Elastic constant C12, Young's modulus and elastic constant C44 of crystals that contain oxygen

The table lists the elastic constant C12, Young's modulus and elastic constant C44 of 12 crystals that contain oxygen, calculated with MACE-MPA-0 in MACE.

```
crystal            structure  C12 (GPa)  Young's modulus (GPa)  C44 (GPa)
MgTaO3      cubic perovskite      105.6                    139       18.3
Sc3GaCu4O8             P-3m1       79.4                    121       22.3
SrHfO2                   R3m       87.2                     62       26.7
InCuGeSnO6                R3      132.2                    124       29.9
In2CdGeO6              P-6m2      152.1                     74       34.6
HfNbPb2O6              Fm-3m      101.4                    145       36.6
ScGaO3                    R3      113.2                    185       50.0
NbO2                    Pa-3      202.3                    166       52.3
LiScPb2O6              P-31m      105.0                    155       53.7
LaO                rock salt      109.9                    171       56.0
MgZr2ZnO6                 R3      113.7                    172       62.3
Sr2NbGaO6             P4/mmm       87.0                    211       79.4
```

Sr2NbGaO6 has the highest Young's modulus in the table, 211 GPa, and SrHfO2 the lowest, 62 GPa. In most pairs of crystals, the one with the higher Young's modulus also has the higher elastic constant C44. Compare MgTaO3 with In2CdGeO6: MgTaO3 has the higher Young's modulus (139 GPa versus 74 GPa) but the lower elastic constant C44 (18.3 GPa versus 34.6 GPa). The 3 crystals that contain niobium have a mean Young's modulus of 174 GPa, the others one of 134 GPa.